**Crystals that contain yttrium: formation energy, effective electron mass, volume per atom and band gap**

For 10 crystals that contain yttrium I ran r2SCAN calculations in VASP 6.6.1 to get the formation energy, effective electron mass, volume per atom and band gap. The values are in the table.

```
crystal    structure  formation energy (eV/atom)  electron mass (mₑ)  volume per atom (Å³)  band gap (eV)
YTaO4           P2/c                      -3.603               1.743                12.309          4.533
Y7InO12           Pm                      -3.584               0.875                13.589          3.508
LuYTa2O8          P2                      -3.578               1.866                12.132          4.543
YTaSiGeO8      I-4m2                      -2.928               1.897                11.488          3.899
LaYH2O4          P-1                      -2.854               0.597                12.160          4.442
YTaPb2O6        Pmm2                      -2.560               0.401                15.635          2.478
YSc2AlN4      P4/mmm                      -1.818               0.246                11.737          0.603
Y2Sc2InN5       Immm                      -1.631               0.345                13.044          1.024
YZnSiN3           Cc                      -1.258               0.636                12.356          2.582
Y2AlIn3N6         Cm                      -0.780               0.121                12.851          0.927
```

Where the band gap is larger, the effective electron mass is usually larger too. The rule is not strict. YTaO4 and YTaSiGeO8 do not fit the trend: band gap 4.533 eV against 3.899 eV, yet effective electron mass 1.743 mₑ against 1.897 mₑ, so the effective electron mass of YTaO4 is smaller. I get the smallest band gap for YSc2AlN4 (0.603 eV) and the largest band gap for LuYTa2O8 (4.543 eV).

These calculations don't tell me whether all of these crystals can actually be made. Some exist only on paper.